### Crystals of space group C2/m: calculated formation energy, density of states near the Fermi level and mean nearest-neighbour distance

We calculate the formation energy, density of states near the Fermi level and mean nearest-neighbour distance of 11 crystals of space group C2/m with r2SCAN, using VASP 6.6.1, and collect the results in the table below.

\begin{tabular}{lrrr}
\hline
crystal & formation energy (eV/atom) & DOS within 0.2 eV of the Fermi level (states/eV per atom) & mean nearest-neighbour distance (Å) \\
\hline
Sc2FeRuO6 & -2.0473 & 0.3 & 1.96 \\
ZrNb3N4 & -1.3938 & 0.3 & 2.19 \\
Nb5C2N3 & -1.0097 & 0.4 & 2.19 \\
HfTi2MoC4 & -0.8207 & 0.3 & 2.18 \\
Ta4VC5 & -0.6855 & 0.3 & 2.16 \\
HfTa2W2C5 & -0.4710 & 0.3 & 2.18 \\
CoSi & -0.4065 & 0.4 & 2.31 \\
BaZrAl8 & -0.1606 & 0.3 & 2.71 \\
NaLiPd6 & -0.1202 & 1.1 & 2.71 \\
Zn2Al5 & 0.0291 & 0.3 & 2.78 \\
Pd2W3Si4 & 0.0470 & 0.6 & 2.55 \\
\hline
\end{tabular}

The mean nearest-neighbour distance is largest for Zn2Al5, at 2.78 Å, and smallest for Sc2FeRuO6, at 1.96 Å. Sort the table by mean nearest-neighbour distance, and the formation energy mostly increases along with it. The tendency breaks for ZrNb3N4 and Ta4VC5. With 2.19 Å against 2.16 Å, the mean nearest-neighbour distance of ZrNb3N4 is larger, yet its formation energy (-1.3938 eV/atom) is lower than that of Ta4VC5 (-0.6855 eV/atom). The mean nearest-neighbour distance is 2.19 Å for ZrNb3N4 and 2.18 Å for HfTa2W2C5, almost equal. The formation energy, however, is -1.3938 eV/atom for ZrNb3N4 and -0.4710 eV/atom for HfTa2W2C5.